This table summarizes gap between filled and empty levels, distance to the site's neighbours and change in volume per atom of 8 point defects in crystals that contain oxygen, as computed at the r2SCAN+rVV10 level with the unnamed code.

```
crystal	crystal structure	defect	gap between filled and empty levels (eV)	mean distance to neighbours (Å)	change in volume (%)
CrO3	Ama2	16.7% N	0.855	1.618	-0.6
HgO	P3_221	As-doped, cell of 24 atoms	0.000	1.760	0.2
MgZnO2	R3m	25% Al	0.000	1.805	0.1
ZnSnO3	R-3	Ta-doped, cell of 40 atoms	0.000	2.007	0.9
MoO3	Pnma	25% Zr	0.867	2.022	0.1
SrSc2O4	Cmcm	Pb-doped, cell of 42 atoms	0.264	2.324	2.2
LiNbO2	P6_3/mmc	Se-doped, cell of 32 atoms	1.717	2.377	5.9
TiO2	rutile	25% La	0.909	2.398	26.6
```

The largest change in volume per atom in the table belongs to TiO2 with 25% La (26.6 %), the smallest to CrO3 with 16.7% N (−0.6 %). A larger distance to the site's neighbours mostly goes with a larger change in volume per atom, though not in every case. This does not hold for MoO3 with 25% Zr and As-doped HgO: MoO3 with 25% Zr has the larger distance to the site's neighbours (2.022 Å against 1.760 Å), but its change in volume per atom is smaller (0.1 % against 0.2 %).